For 10 crystals that contain gold, I computed the volume per atom and Fermi velocity with the unnamed code at the r2SCAN level, and the results are collected in the following table.

| crystal | volume per atom (Å³) | mean Fermi velocity (×10⁵ m/s) |
|---|---|---|
| InAu3 (I4/mmm) | 18.369 | 12.135 |
| In2Au (antifluorite) | 23.591 | 11.984 |
| AgAu2Sn (P4/mmm) | 19.344 | 10.423 |
| InCuAu2 (P3m1) | 17.512 | 10.021 |
| AgAuSn (R3m) | 20.461 | 9.445 |
| Au3Pd (Pmm2) | 16.870 | 9.439 |
| InAgAuPd (P3m1) | 20.553 | 9.153 |
| NiAgAu2 (F-43m) | 15.816 | 5.916 |
| InNiAu2 (P4/mmm) | 16.430 | 5.599 |
| AuPt3 (I4/mmm) | 15.799 | 3.229 |

Crystals with a higher Fermi velocity mostly have a larger volume per atom as well. InAu3 does not fit this tendency: its Fermi velocity is higher than that of InAgAuPd (12.135 ×10⁵ m/s against 9.153 ×10⁵ m/s), yet its volume per atom is smaller (18.369 Å³ against 20.553 Å³).

Among these crystals, the volume per atom reaches its maximum of 23.591 Å³ for In2Au and its minimum of 15.799 Å³ for AuPt3. The Fermi velocity does not separate InAu3 and In2Au (12.135 ×10⁵ m/s against 11.984 ×10⁵ m/s), but the volume per atom does, at 18.369 Å³ and 23.591 Å³.